**Films with (110) faces: density of states near the Fermi level, work function and maximum atomic spin moment**

What follows is a table of density of states near the Fermi level, work function and maximum atomic spin moment for 19 films with (110) faces, computed with PBEsol in GPAW.

```json
[
  {"crystal": "CoNiSi2(110)", "crystal structure": "Pmm2", "film": "8.6 Å", "DOS within 0.2 eV of the Fermi level (states/eV per atom)": 0.55, "work function (eV)": 5.0, "max. spin moment of an atom (μB)": 0.000},
  {"crystal": "FeCo(110)", "crystal structure": "–", "film": "8 Å, Fe at the surface", "DOS within 0.2 eV of the Fermi level (states/eV per atom)": 0.69, "work function (eV)": 5.0, "max. spin moment of an atom (μB)": 2.825},
  {"crystal": "MnFe2Co(110)", "crystal structure": "P4mm", "film": "3.9 Å", "DOS within 0.2 eV of the Fermi level (states/eV per atom)": 1.25, "work function (eV)": 4.7, "max. spin moment of an atom (μB)": 3.387},
  {"crystal": "NbZn2Fe(110)", "crystal structure": "P4/mmm", "film": "7.7 Å", "DOS within 0.2 eV of the Fermi level (states/eV per atom)": 0.66, "work function (eV)": 4.3, "max. spin moment of an atom (μB)": 2.468},
  {"crystal": "FeRh(110)", "crystal structure": "–", "film": "8 Å, Fe at the surface", "DOS within 0.2 eV of the Fermi level (states/eV per atom)": 0.86, "work function (eV)": 4.9, "max. spin moment of an atom (μB)": 3.141},
  {"crystal": "Co2Ag(110)", "crystal structure": "I4/mmm", "film": "7.5 Å", "DOS within 0.2 eV of the Fermi level (states/eV per atom)": 0.79, "work function (eV)": 4.7, "max. spin moment of an atom (μB)": 1.794},
  {"crystal": "Mn3Zn2Te5(110)", "crystal structure": "–", "film": "10 Å, Zn at the surface", "DOS within 0.2 eV of the Fermi level (states/eV per atom)": 0.49, "work function (eV)": 4.3, "max. spin moment of an atom (μB)": 3.754},
  {"crystal": "Mn2ZnAl(110)", "crystal structure": "P4/mmm", "film": "5.7 Å", "DOS within 0.2 eV of the Fermi level (states/eV per atom)": 0.82, "work function (eV)": 4.4, "max. spin moment of an atom (μB)": 3.001},
  {"crystal": "VFe(110)", "crystal structure": "CsCl type", "film": "4.0 Å", "DOS within 0.2 eV of the Fermi level (states/eV per atom)": 0.92, "work function (eV)": 4.7, "max. spin moment of an atom (μB)": 0.293},
  {"crystal": "Fe3Ni2(110)", "crystal structure": "C2/m", "film": "3.7 Å", "DOS within 0.2 eV of the Fermi level (states/eV per atom)": 1.08, "work function (eV)": 4.7, "max. spin moment of an atom (μB)": 2.720},
  {"crystal": "MnFeNi2(110)", "crystal structure": "Pmmm", "film": "8.0 Å", "DOS within 0.2 eV of the Fermi level (states/eV per atom)": 1.23, "work function (eV)": 4.9, "max. spin moment of an atom (μB)": 3.315},
  {"crystal": "CoNiPd(110)", "crystal structure": "I4mm", "film": "3.7 Å", "DOS within 0.2 eV of the Fermi level (states/eV per atom)": 1.37, "work function (eV)": 5.0, "max. spin moment of an atom (μB)": 1.992},
  {"crystal": "Ta2Fe(110)", "crystal structure": "–", "film": "14 Å, Fe at the surface", "DOS within 0.2 eV of the Fermi level (states/eV per atom)": 1.26, "work function (eV)": 4.2, "max. spin moment of an atom (μB)": 2.240},
  {"crystal": "Fe3NiB2(110)", "crystal structure": "Fmm2", "film": "5.4 Å", "DOS within 0.2 eV of the Fermi level (states/eV per atom)": 0.76, "work function (eV)": 4.5, "max. spin moment of an atom (μB)": 2.634},
  {"crystal": "Mn2AlCu(110)", "crystal structure": "Pmmm", "film": "4.3 Å", "DOS within 0.2 eV of the Fermi level (states/eV per atom)": 0.89, "work function (eV)": 4.7, "max. spin moment of an atom (μB)": 3.113},
  {"crystal": "NiAg(110)", "crystal structure": "CsCl type", "film": "4.2 Å", "DOS within 0.2 eV of the Fermi level (states/eV per atom)": 1.67, "work function (eV)": 4.8, "max. spin moment of an atom (μB)": 0.544},
  {"crystal": "VAlFeCo(110)", "crystal structure": "F-43m", "film": "8.0 Å", "DOS within 0.2 eV of the Fermi level (states/eV per atom)": 0.81, "work function (eV)": 4.8, "max. spin moment of an atom (μB)": 0.609},
  {"crystal": "FePt2Mo(110)", "crystal structure": "P4/mmm", "film": "7.7 Å", "DOS within 0.2 eV of the Fermi level (states/eV per atom)": 0.87, "work function (eV)": 5.0, "max. spin moment of an atom (μB)": 2.968},
  {"crystal": "Ni(110)", "crystal structure": "–", "film": "7 Å, Ni at the surface", "DOS within 0.2 eV of the Fermi level (states/eV per atom)": 1.75, "work function (eV)": 4.6, "max. spin moment of an atom (μB)": 0.790}
]
```

- Ni(110) has the highest density of states near the Fermi level in the table, at 1.75 states/eV per atom. The lowest density of states near the Fermi level belongs to Mn3Zn2Te5(110), at 0.49 states/eV per atom.
- There is no clear pattern linking the density of states near the Fermi level to the maximum atomic spin moment in these data.
- Among the 3 crystals that contain zinc, the density of states near the Fermi level averages 0.66 states/eV per atom, while the other crystals average 1.05 states/eV per atom.
- A similar density of states near the Fermi level does not guarantee a similar maximum atomic spin moment. Mn2ZnAl(110) and VAlFeCo(110) sit at 0.82 states/eV per atom and 0.81 states/eV per atom, yet their maximum atomic spin moment values are 3.001 μB and 0.609 μB.